Point defects in crystals that contain iron: density of states near the Fermi level and maximum atomic spin moment

The table lists the density of states near the Fermi level and maximum atomic spin moment of 7 point defects in crystals that contain iron, all calculated with LDA in VASP. The crystal structures had been relaxed beforehand with a different method, PBEsol.

| crystal | crystal structure | defect | DOS within 0.4 eV of the Fermi level (states/eV per atom) | max. spin moment of an atom (μB) |
|---|---|---|---|---|
| Fe9CoPt2 | P2/m | 11.1% Mn | 1.059 | 2.805 |
| KLaTaFeO6 | P4mm | 16.7% N | 0.322 | 2.616 |
| Fe3Sn | Fm-3m | Fe-on-Sn antisite, cell of 32 atoms | 0.981 | 2.545 |
| Fe23B6 | Fm-3m | O-doped, cell of 29 atoms | 1.236 | 2.459 |
| Hf6Ga2Fe | P-62m | Fe-on-Hf antisite (13-fold site), cell of 27 atoms | 0.998 | 1.998 |
| MnFe | CsCl type | 25% Ni | 1.772 | 1.612 |
| ZrFe2 | cubic Laves | 25% Ta | 1.310 | 1.222 |

- Of the crystals in the table, MnFe with 25% Ni has the highest density of states near the Fermi level, at 1.772 states/eV per atom, while KLaTaFeO6 with 16.7% N has the lowest, at 0.322 states/eV per atom.
- Crystals with a larger maximum atomic spin moment tend to have a lower density of states near the Fermi level.
- Not every pair fits, however. Compared with the Fe-on-Sn antisite in Fe3Sn, Fe9CoPt2 with 11.1% Mn has the larger maximum atomic spin moment, 2.805 μB against 2.545 μB, and still its density of states near the Fermi level of 1.059 states/eV per atom is higher than the 0.981 states/eV per atom of the Fe-on-Sn antisite in Fe3Sn.